For this report, the gap between filled and empty levels and maximum atomic spin moment of 9 hydrogen-doped crystals were calculated with PBEsol using GPAW, and the results are collected in the following table.

| crystal | crystal structure | defect | gap between filled and empty levels (eV) | max. spin moment of an atom (μB) |
|---|---|---|---|---|
| CaCrF4 | I4/mcm | H-doped, cell of 24 atoms | 1.6 | 3.44 |
| Na2Mn3O7 | P-1 | H-doped, cell of 24 atoms | 0.2 | 3.25 |
| VF2 | P4_2/mnm | H-doped, +0.5% biaxial strain in the (001) plane, cell of 24 atoms | 0.4 | 2.58 |
| VPbO3 | P4mm | H-doped, cell of 30 atoms | 0.0 | 1.58 |
| YTaO4 | P2/c | H-doped, cell of 24 atoms | 0.3 | 0.54 |
| SiO2 | Ibam | H-doped, cell of 54 atoms | 1.2 | 0.26 |
| Ti3SiO8 | P-4m2 | H-doped, cell of 24 atoms | 0.0 | 0.25 |
| SiGeN2O | Cc | H-doped, cell of 30 atoms | 0.5 | 0.19 |
| GeO2 | P3_121 | H-doped, cell of 27 atoms | 0.4 | 0.16 |

In this table, the gap between filled and empty levels and the maximum atomic spin moment do not seem to be related in any clear way.